The band gap and volume per atom of 10 crystals of space group Cm were calculated with LDA, using CP2K 2026.2, and are collected in the table. The mean atomic mass requires no calculation, since it is fixed by the chemical formula.

```
crystal,band gap (eV),volume per atom (Å³),mean atomic mass (u)
Sc2TiSiO7,4.159,11.8,25.3
AlGa2BP4,0.817,17.5,37.6
TiAl4Co2,0.000,12.8,39.1
AlGaInN3,1.427,12.1,42.3
CdCu5O6,0.000,11.5,43.8
Ga5InN6,1.329,11.8,45.6
Al6As5P,1.465,21.9,47.3
MgZn2CdS4,1.776,21.0,49.5
Ga4Te3Se3,0.000,24.2,89.9
Cd5HgTe6,0.417,33.6,127.4
```

The volume per atom of Cd5HgTe6, 33.6 Å³, is the largest volume per atom in the set. At the other end lies CdCu5O6, with 11.5 Å³. For the majority of entries, a larger volume per atom is accompanied by a higher mean atomic mass. Comparing AlGa2BP4 with Ga5InN6 gives a counterexample. The volume per atom of AlGa2BP4 (17.5 Å³) exceeds that of Ga5InN6 (11.8 Å³), while the mean atomic mass of AlGa2BP4 (37.6 u) is lower than that of Ga5InN6 (45.6 u).

With LDA, calculated volumes generally fall slightly below measured values, which makes the densities slightly too high.